Crystals of space group P-4m2 that contain phosphorus: lattice parameter a and estimated Vickers hardness

We report lattice parameter a and estimated Vickers hardness of 14 crystals of space group P-4m2 that contain phosphorus, all computed with PBEsol using VASP.

| crystal | a (Å) | estimated Vickers hardness (GPa) |
|---|---|---|
| In4Sb3P | 4.50 | 3.4 |
| In2SbP | 4.38 | 3.7 |
| In2AsP | 4.23 | 4.3 |
| AlInSbP | 4.24 | 4.5 |
| GaIn2As2P | 4.14 | 4.8 |
| Al2Ga2Sb3P | 4.22 | 4.9 |
| In2PN | 3.85 | 5.4 |
| AlInP2 | 4.01 | 5.8 |
| Ga3InP4 | 3.92 | 7.0 |
| GaAlP2 | 3.86 | 7.4 |
| Ga2PN | 3.52 | 10.0 |
| InB3P4 | 3.36 | 12.4 |
| AlB3P4 | 3.32 | 15.8 |
| B2AsP | 3.29 | 21.7 |

- A larger lattice parameter a tends to go with a lower estimated Vickers hardness.
- One departure: Ga3InP4 exceeds In2PN in lattice parameter a (3.92 Å against 3.85 Å), while its estimated Vickers hardness of 7.0 GPa is higher than the 5.4 GPa of In2PN.
- B2AsP has the highest estimated Vickers hardness (21.7 GPa), In4Sb3P the lowest (3.4 GPa).